### Crystals of the WC type: calculated lattice parameter c, volume per atom and formation energy

The table below gives the lattice parameter c, volume per atom and formation energy for 7 crystals of the WC type. All values were obtained from PBE calculations carried out in VASP 6.6.1.

```
crystal  c (Å)  volume per atom (Å³)  formation energy (eV/atom)
TiS      3.220                  14.9                       -1.48
TiCo     3.778                  13.6                       -0.03
AlCu     4.084                  13.7                       -0.13
AgIr     4.866                  15.9                        0.37
AlSb     5.006                  23.0                        0.27
GaSb     5.060                  24.2                        0.15
InSb     5.549                  27.7                        0.11
```

For the majority of entries, a crystal whose volume per atom is larger than that of another also has a larger lattice parameter c. Comparing TiS and TiCo shows a deviation from this behaviour, since TiS combines a larger volume per atom (14.9 Å³ against 13.6 Å³) with a lattice parameter c that is smaller (3.220 Å against 3.778 Å). The volume per atom grows steadily along AlSb 23.0 Å³, GaSb 24.2 Å³, InSb 27.7 Å³, a series in which one element descends through its group while the rest of the composition is unchanged.

Volumes obtained with PBE are usually slightly larger than measured ones, which makes the densities slightly too low.